The table below gives the gap between filled and empty levels and maximum atomic spin moment of 12 gallium vacancies, calculated with HSE06 in VASP 6.6.1. The crystal structures were relaxed beforehand with a different method, PBEsol.

| crystal | crystal structure | defect | gap between filled and empty levels (eV) | max. spin moment of an atom (μB) |
|---|---|---|---|---|
| GaAs | zinc blende | Ga vacancy, cell of 53 atoms | 0.1 | 0.25 |
| Al2GaAs3 | P3m1 | Ga vacancy, +1% biaxial strain in the (0001) plane, cell of 53 atoms | 0.3 | 0.29 |
| Ga3InN4 | P3m1 | Ga vacancy (site 2 of 3), cell of 31 atoms | 0.0 | 0.53 |
| SrGa2Te2Se2 | Cccm | Ga vacancy, cell of 27 atoms | 0.0 | 0.17 |
| GaAlN2 | P3m1 | Ga vacancy (site 1 of 2), cell of 31 atoms | 1.1 | 0.55 |
| GaInN2 | P3m1 | Ga vacancy (site 2 of 2), cell of 31 atoms | 0.9 | 0.59 |
| GaAl3N4 | P-43m | Ga vacancy, cell of 31 atoms | 1.2 | 0.47 |
| GaAlP2 | Cm | Ga vacancy (site 2 of 2), cell of 31 atoms | 0.3 | 0.29 |
| AlGa2In3P6 | Pm | Ga vacancy (site 2 of 2), cell of 23 atoms | 0.0 | 0.23 |
| Al3Ga2InP6 | Cm | Ga vacancy (site 1 of 2), cell of 23 atoms | 0.7 | 0.25 |
| AlGaCu2O4 | P-3m1 | Ga vacancy, cell of 31 atoms | 0.0 | 0.25 |
| Al2Ga2InAs5 | R3m | Ga vacancy (site 2 of 2), cell of 29 atoms | 0.0 | 0.17 |

The 4 crystals that contain nitrogen have a mean maximum atomic spin moment of 0.54 μB. For the others the mean is 0.24 μB. A larger gap between filled and empty levels usually goes with a larger maximum atomic spin moment in this table. This is a tendency, and it has exceptions. The tendency does not hold everywhere. Take the Ga vacancy in Al3Ga2InP6 and the Ga vacancy in Ga3InN4: the Ga vacancy in Al3Ga2InP6 has the larger gap between filled and empty levels, 0.7 eV against 0.0 eV, but its maximum atomic spin moment of 0.25 μB is smaller than the 0.53 μB of the Ga vacancy in Ga3InN4.